Below are r2SCAN results for 9 crystals of space group I-42m. The calculations were run in the unnamed plane-wave code and give the mean nearest-neighbour distance and minimum optical phonon frequency of each crystal.

| crystal | mean nearest-neighbour distance (Å) | min. optical phonon at Γ (cm⁻¹) |
|---|---|---|
| AlGaIn2Te4 | 2.8301 | -34 |
| Ca2GaAgTe4 | 2.7734 | 29 |
| Mg2AlAgTe4 | 2.6952 | 41 |
| CdAg2GeTe4 | 2.6929 | 27 |
| Cu2HgPbTe4 | 2.6578 | 36 |
| TiCu2HgTe4 | 2.6235 | 35 |
| Cu2ZnSnSe4 | 2.4385 | 59 |
| ZnAl2Se4 | 2.4165 | 92 |
| Rb3NbO8 | 1.8621 | 42 |

- The mean nearest-neighbour distance of AlGaIn2Te4 is the largest in this set, at 2.8301 Å. At the other end, Rb3NbO8 has a mean nearest-neighbour distance of 1.8621 Å.
- Minimum optical phonon frequency and mean nearest-neighbour distance tend to move in opposite directions. Where the minimum optical phonon frequency is higher, the mean nearest-neighbour distance is usually smaller.
- Mg2AlAgTe4 and TiCu2HgTe4 run against this trend. Mg2AlAgTe4 has the higher minimum optical phonon frequency (41 cm⁻¹ against 35 cm⁻¹). Yet its mean nearest-neighbour distance is larger, at 2.6952 Å against 2.6235 Å.

In the table of phonon frequencies, imaginary frequencies are listed as negative numbers. Where such a value appears, the structure is not stable as given. Whether every crystal listed here can be made is not shown by these calculations. Some are known only on paper.